**Calculated volume per atom, minimum optical phonon frequency and maximum zone-centre phonon frequency without LO shift for crystals of space group P-4m2**

This entry collects volume per atom, minimum optical phonon frequency and maximum zone-centre phonon frequency without LO shift of 8 crystals of space group P-4m2. We calculated everything with r2SCAN, using VASP.

```
crystal  volume per atom (Å³)  min. optical phonon at Γ (cm⁻¹)  max. phonon at Γ, no LO shift (cm⁻¹)
Si7C                   17.356                              126                                 589.7
GeSn2Pb                33.462                               27                                 199.3
GaAlP2                 20.388                              134                                 439.7
Al4AsP3                21.051                              103                                 469.6
InBAs2                 20.339                               84                                 581.8
GaAlAs2                22.833                               90                                 374.8
B2SbAs                 15.881                              161                                 680.4
Al2CO                  11.065                              310                                 817.3
```

Maximum zone-centre phonon frequency without LO shift and volume per atom tend to move in opposite directions here: where the maximum zone-centre phonon frequency without LO shift is higher, the volume per atom is mostly smaller. Al4AsP3 and GaAlP2 don't fit this. The maximum zone-centre phonon frequency without LO shift of Al4AsP3 is higher (469.6 cm⁻¹ vs. 439.7 cm⁻¹), but its volume per atom of 21.051 Å³ is larger than the 20.388 Å³ of GaAlP2. Of all crystals in the table, GeSn2Pb has the largest volume per atom (33.462 Å³) and Al2CO the smallest volume per atom (11.065 Å³).